## Table of volume per atom and density for crystals that contain hafnium

This table collects the volume per atom and density of 8 crystals that contain hafnium. The values come from SevenNet-0 calculations carried out in SevenNet. The mean atomic mass is not a computed result. It follows from the chemical formula.

```
crystal      structure  volume per atom (Å³)  density (g/cm³)  mean atomic mass (u)
HfN            WC type                11.985           13.335                  96.2
ZrHfTa3NbC6         Cm                11.746           11.516                  81.5
HfSnPb2O6         P4mm                14.385            9.323                  80.8
HfWO5             I4mm                19.739            5.316                  63.2
HfTiCN           I-4m2                11.124            9.418                  63.1
Hf3VO8              Cm                14.126            6.998                  59.5
Sr4HfO6           R-3c                16.156            5.840                  56.8
Zr2HfNbO8        P-4m2                11.436            7.040                  48.5
```

Where the density is higher, the volume per atom is mostly smaller. HfN and HfTiCN depart from this. HfN has the higher density (13.335 g/cm³ against 9.418 g/cm³), yet its volume per atom is larger (11.985 Å³ against 11.124 Å³).

The mean atomic mass of HfN is 96.2 u, that of HfTiCN is 63.1 u. Since density is mean atomic mass over volume per atom, the heavier atoms make HfN denser than HfTiCN, despite its larger volume per atom. At the two ends of the range in volume per atom stand HfWO5, with 19.739 Å³, and HfTiCN, with 11.124 Å³.